# A survey of maximum zone-centre phonon frequency without LO shift, minimum direct gap, formation energy and minimum optical phonon frequency in crystals of space group P-4m2 that contain oxygen

Below, 12 crystals of space group P-4m2 that contain oxygen are compared by their maximum zone-centre phonon frequency without LO shift, minimum direct gap, formation energy and minimum optical phonon frequency, each calculated with r2SCAN as implemented in the unnamed code.

```json
[
  {"crystal": "HfGeO4", "max. phonon at Γ, no LO shift (cm⁻¹)": 740.1, "minimum direct gap (eV)": 1.831, "formation energy (eV/atom)": -2.5165, "min. optical phonon at Γ (cm⁻¹)": -36.50},
  {"crystal": "ScTaO4", "max. phonon at Γ, no LO shift (cm⁻¹)": 689.8, "minimum direct gap (eV)": 3.422, "formation energy (eV/atom)": -3.3398, "min. optical phonon at Γ (cm⁻¹)": -138.83},
  {"crystal": "ZrGeO4", "max. phonon at Γ, no LO shift (cm⁻¹)": 712.9, "minimum direct gap (eV)": 1.763, "formation energy (eV/atom)": -2.4855, "min. optical phonon at Γ (cm⁻¹)": -58.61},
  {"crystal": "MgZnO2", "max. phonon at Γ, no LO shift (cm⁻¹)": 541.2, "minimum direct gap (eV)": 2.516, "formation energy (eV/atom)": -2.2337, "min. optical phonon at Γ (cm⁻¹)": 187.87},
  {"crystal": "LuTaO4", "max. phonon at Γ, no LO shift (cm⁻¹)": 674.9, "minimum direct gap (eV)": 3.158, "formation energy (eV/atom)": -3.3311, "min. optical phonon at Γ (cm⁻¹)": -166.18},
  {"crystal": "YNbO4", "max. phonon at Γ, no LO shift (cm⁻¹)": 658.6, "minimum direct gap (eV)": 2.510, "formation energy (eV/atom)": -3.2167, "min. optical phonon at Γ (cm⁻¹)": -205.54},
  {"crystal": "ZrHfO4", "max. phonon at Γ, no LO shift (cm⁻¹)": 659.7, "minimum direct gap (eV)": 4.930, "formation energy (eV/atom)": -3.7368, "min. optical phonon at Γ (cm⁻¹)": 77.23},
  {"crystal": "NbBiO4", "max. phonon at Γ, no LO shift (cm⁻¹)": 590.7, "minimum direct gap (eV)": 1.139, "formation energy (eV/atom)": -2.0255, "min. optical phonon at Γ (cm⁻¹)": -218.42},
  {"crystal": "Zn3CdO4", "max. phonon at Γ, no LO shift (cm⁻¹)": 539.0, "minimum direct gap (eV)": 0.657, "formation energy (eV/atom)": -1.4944, "min. optical phonon at Γ (cm⁻¹)": 64.32},
  {"crystal": "YTaO4", "max. phonon at Γ, no LO shift (cm⁻¹)": 676.6, "minimum direct gap (eV)": 3.312, "formation energy (eV/atom)": -3.3270, "min. optical phonon at Γ (cm⁻¹)": -179.80},
  {"crystal": "HfTiO4", "max. phonon at Γ, no LO shift (cm⁻¹)": 701.9, "minimum direct gap (eV)": 2.838, "formation energy (eV/atom)": -3.4308, "min. optical phonon at Γ (cm⁻¹)": -138.79},
  {"crystal": "ZnCdO2", "max. phonon at Γ, no LO shift (cm⁻¹)": 509.8, "minimum direct gap (eV)": 0.370, "formation energy (eV/atom)": -1.3703, "min. optical phonon at Γ (cm⁻¹)": 96.94}
]
```

- Looking down the table, the crystals with a larger minimum direct gap mostly show a lower formation energy.
- Not every crystal follows this pattern. Compare MgZnO2 and HfGeO4, whose minimum direct gap values are 2.516 eV and 1.831 eV, respectively. Although the minimum direct gap of MgZnO2 is larger, its formation energy (-2.2337 eV/atom) is higher than that of HfGeO4 (-2.5165 eV/atom).
- YTaO4 and HfTiO4 also go against the tendency. With 3.312 eV, YTaO4 has the larger minimum direct gap of the two (HfTiO4: 2.838 eV), but its formation energy of -3.3270 eV/atom is higher than the -3.4308 eV/atom found for HfTiO4.
- The minimum direct gap of MgZnO2, 2.516 eV, is close to that of YNbO4, 2.510 eV. Their formation energy values, however, are clearly apart (-2.2337 eV/atom for MgZnO2 and -3.2167 eV/atom for YNbO4).

Where the table lists a negative phonon frequency, this marks an imaginary mode, which means the structure in this form is not stable.